Crystals of space group P6_3/mmc: volume per atom and density of states near the Fermi level

The table lists volume per atom and density of states near the Fermi level for 7 crystals of space group P6_3/mmc, all computed with LDA in SIESTA. LDA usually gives volumes slightly smaller than measured, and so densities slightly too high.

```
crystal	volume per atom (Å³)	DOS within 0.2 eV of the Fermi level (states/eV per atom)
Li2Pt	12.5	0.15
ZrAs	19.7	0.30
Al3Sn	18.7	0.51
TaAs	20.9	0.52
PdIrGe	14.1	0.53
NbTe2	25.0	0.82
NbSe2	21.0	0.93
```

The highest density of states near the Fermi level belongs to NbSe2 (0.93 states/eV per atom) and the lowest to Li2Pt (0.15 states/eV per atom). Where the density of states near the Fermi level is higher, the volume per atom is mostly larger as well. Compare PdIrGe and ZrAs: the density of states near the Fermi level of PdIrGe is higher (0.53 states/eV per atom against 0.30 states/eV per atom), while its volume per atom is smaller (14.1 Å³ against 19.7 Å³). Similar density of states near the Fermi level does not mean similar volume per atom: TaAs and PdIrGe have 0.52 states/eV per atom and 0.53 states/eV per atom, but 20.9 Å³ and 14.1 Å³.